For 9 crystals that contain phosphorus, the density and volume per atom given below were obtained from r2SCAN calculations performed in VASP 6.6.1. Mean atomic masses were determined from the formulas and are not computed results.

| crystal | structure | density (g/cm³) | volume per atom (Å³) | mean atomic mass (u) |
|---|---|---|---|---|
| LaRu4P12 | Im-3 | 5.763 | 15.51 | 53.82 |
| Cu3PS4 | P-43m | 4.239 | 17.13 | 43.73 |
| ZnGeP2 | P-4m2 | 4.185 | 19.83 | 49.99 |
| Mo3AsP2 | R32 | 7.832 | 15.01 | 70.79 |
| AlGa5As2P4 | Cm | 4.261 | 21.09 | 54.11 |
| In4SbAsP2 | P-42m | 5.203 | 28.64 | 89.74 |
| AlGa5P6 | Cm | 3.826 | 20.31 | 46.79 |
| In5AsP4 | Cm | 4.885 | 26.27 | 77.29 |
| CaFePF | P4/nmm | 4.172 | 14.52 | 36.47 |

The density of Mo3AsP2, 7.832 g/cm³, is the highest density in the set. At the other end lies AlGa5P6, with 3.826 g/cm³. Crystals with a higher density tend to have a higher mean atomic mass. The tendency does not hold for LaRu4P12 relative to In5AsP4: with 5.763 g/cm³ against 4.885 g/cm³, LaRu4P12 has the higher density, but its mean atomic mass of 53.82 u is lower than that of In5AsP4, 77.29 u. That In5AsP4 is less dense than LaRu4P12 despite its heavier atoms is explained by the room its atoms occupy: the volume per atom is 26.27 Å³, compared with 15.51 Å³. Separating the 4 crystals that contain arsenic from the others gives mean density values of 5.545 g/cm³ and 4.437 g/cm³, respectively.